**Shear modulus and formation energy calculated for crystals of space group Amm2 that contain silicon**

I calculated the shear modulus and formation energy of 7 crystals of space group Amm2 that contain silicon with PET-OMat-S, using UPET, and collected the results in the following table.

```
crystal        shear modulus (GPa)  formation energy (eV/atom)
Zr2Ru3MoSi3                     91                      -0.749
Ti3WSi8                         83                      -0.416
Ti3Co2PtSi2Ge                   82                      -0.776
Zr2VPd3Si3                      70                      -0.798
Pd2Pt3RuSi3                     65                      -0.609
Fe3NiSi2                        54                      -0.280
Gd2SiGe                         39                      -0.802
```

Within this set of crystals, formation energy and shear modulus showed no clear connection. Zr2VPd3Si3 (-0.798 eV/atom) and Gd2SiGe (-0.802 eV/atom) were nearly matched in formation energy, but not in shear modulus, where Zr2VPd3Si3 had 70 GPa and Gd2SiGe had 39 GPa.